# Density of states near the Fermi level, surface energy, maximum atomic spin moment and work function, films that contain cobalt

Below are density of states near the Fermi level, surface energy, maximum atomic spin moment and work function of 9 films that contain cobalt. All values were calculated with PBEsol in SIESTA.

| crystal | crystal structure | film | DOS within 0.2 eV of the Fermi level (states/eV per atom) | surface energy (J/m²) | max. spin moment of an atom (μB) | work function (eV) |
|---|---|---|---|---|---|---|
| TiCo2Sn(110) | Heusler | 6.4 Å | 0.7 | 1.957 | 0.28 | 4.167 |
| CoPdO2(11-20) | R-3m | 8.4 Å | 0.6 | 1.777 | 1.52 | 4.405 |
| La2Co3(110) | Cmce | 4.3 Å | 0.9 | 1.191 | 1.53 | 1.323 |
| CoRu(11-20) | R-3m | 3.9 Å | 1.9 | 3.299 | 1.56 | 4.064 |
| CoCuAg(11-20) | P3m1 | 5.3 Å | 0.8 | 1.757 | 1.85 | 4.197 |
| CoRh(001) | C2/m | 8.6 Å | 1.5 | 2.880 | 1.89 | 4.580 |
| CoNi3(100) | I4/mmm | 5.2 Å | 1.5 | 3.182 | 1.93 | 4.579 |
| FeCoB2(100) | I-4m2 | 7.3 Å | 0.7 | 3.757 | 2.04 | 4.838 |
| MnCo(110) | CsCl type | 9.9 Å | 1.1 | 3.101 | 3.36 | 4.525 |

Maximum atomic spin moment spans from 0.28 μB for TiCo2Sn(110) to 3.36 μB for MnCo(110). On the whole, work function follows maximum atomic spin moment: the larger the maximum atomic spin moment, the larger the work function, with exceptions. La2Co3(110) and TiCo2Sn(110) go against this: La2Co3(110) has the larger maximum atomic spin moment (1.53 μB against 0.28 μB) but the smaller work function (1.323 eV against 4.167 eV). Similar maximum atomic spin moment, different work function: CoPdO2(11-20) at 1.52 μB and 4.405 eV, La2Co3(110) at 1.53 μB and 1.323 eV.